CP2K calculations with LDA gave the Debye temperature, maximum zone-centre phonon frequency without LO shift and bulk modulus of the 7 crystals of space group P-42m set out in the table. A caution: some of these crystals exist only on paper, and calculations like these cannot show whether they can be made.

```
crystal     elastic Debye temperature (K)  max. phonon at Γ, no LO shift (cm⁻¹)  bulk modulus (GPa)
Al4SbAsP2                          415.08                                405.27               74.99
Ga4SbAsP2                          356.70                                342.25               75.12
Si5GeSn2                           410.86                                445.37               76.86
In4SbAsP2                          248.61                                301.64               60.12
CaCdHg6S8                          160.20                                310.77               61.59
Al4Bi2SbAs                         263.48                                348.88               55.09
Si5Sn2Pb                           341.88                                433.23               69.81
```

The highest Debye temperature in the table belongs to Al4SbAsP2 (415.08 K), and the lowest to CaCdHg6S8 (160.20 K). On the whole, crystals with a higher bulk modulus also have a higher Debye temperature. The tendency is not without exceptions.

It does not hold for CaCdHg6S8 against Al4Bi2SbAs: bulk modulus 61.59 GPa against 55.09 GPa, but Debye temperature 160.20 K against 263.48 K, so the Debye temperature of CaCdHg6S8 is lower. The Debye temperature drops steadily down the group in Al4SbAsP2 415.08 K, Ga4SbAsP2 356.70 K, In4SbAsP2 248.61 K, the rest of the formula staying the same.